Calculated mean nearest-neighbour distance and lattice parameter c of crystals of space group R-3c that contain oxygen

The following table gathers 10 crystals of space group R-3c that contain oxygen, together with their mean nearest-neighbour distance and lattice parameter c as calculated at the MACE-MPA-0+D3(BJ) level in MACE 0.3.16.

| crystal | mean nearest-neighbour distance (Å) | c (Å) |
|---|---|---|
| AlGaO3 | 1.847 | 13.085 |
| ScAlO3 | 1.912 | 12.456 |
| YAlO3 | 1.964 | 12.654 |
| LuGaO3 | 2.004 | 12.728 |
| LaAlO3 | 2.025 | 13.101 |
| Rh2O3 | 2.041 | 13.860 |
| In2O3 | 2.143 | 14.700 |
| SrHfO3 | 2.171 | 14.099 |
| Rb3AuO2 | 2.461 | 15.904 |
| Cs6Br4O | 3.158 | 17.384 |

If you plot the mean nearest-neighbour distance against the lattice parameter c, most points follow a rising trend, so a larger lattice parameter c usually means a larger mean nearest-neighbour distance. Not every pair follows the trend. Compare AlGaO3 and YAlO3: the lattice parameter c is 13.085 Å for AlGaO3 and 12.654 Å for YAlO3, while the mean nearest-neighbour distance is 1.847 Å and 1.964 Å, so here the mean nearest-neighbour distance is smaller for the crystal whose lattice parameter c is larger. A useful series is ScAlO3 12.456 Å, YAlO3 12.654 Å, LaAlO3 13.101 Å. Only one element changes, moving down a group, and the lattice parameter c increases every time. As for the lattice parameter c, the two ends of the range are marked by Cs6Br4O with 17.384 Å and by ScAlO3 with 12.456 Å. A mean lattice parameter c of 12.824 Å is found for the 4 crystals that contain aluminium, against 14.779 Å for all the others.